The table below lists the density of states near the Fermi level and surface energy of 8 films with (110) faces. All values were calculated with PBE in the unnamed plane-wave code.

| crystal | crystal structure | film | DOS within 0.2 eV of the Fermi level (states/eV per atom) | surface energy (J/m²) |
|---|---|---|---|---|
| FeCo3B2(110) | Fmm2 | 3.6 Å | 0.77 | 2.5 |
| ZrSi2(110) | Fddd | 8.8 Å | 0.60 | 2.0 |
| TiCu(110) | P4/nmm | 8.8 Å | 0.84 | 1.8 |
| HfTi2(110) | C2/m | 8.8 Å | 1.36 | 1.8 |
| Al2CuIr(110) | Cmme | 6.5 Å | 0.50 | 1.6 |
| Ni2Si(110) | antifluorite | 5.6 Å | 0.38 | 1.5 |
| LaMg(110) | CsCl type | 8.4 Å | 1.09 | 0.8 |
| Sn(110) | fcc | 8.5 Å | 0.65 | 0.3 |

The density of states near the Fermi level ranges from 0.38 states/eV per atom for Ni2Si(110) to 1.36 states/eV per atom for HfTi2(110). In the present set, the density of states near the Fermi level offers no clear indication of the surface energy.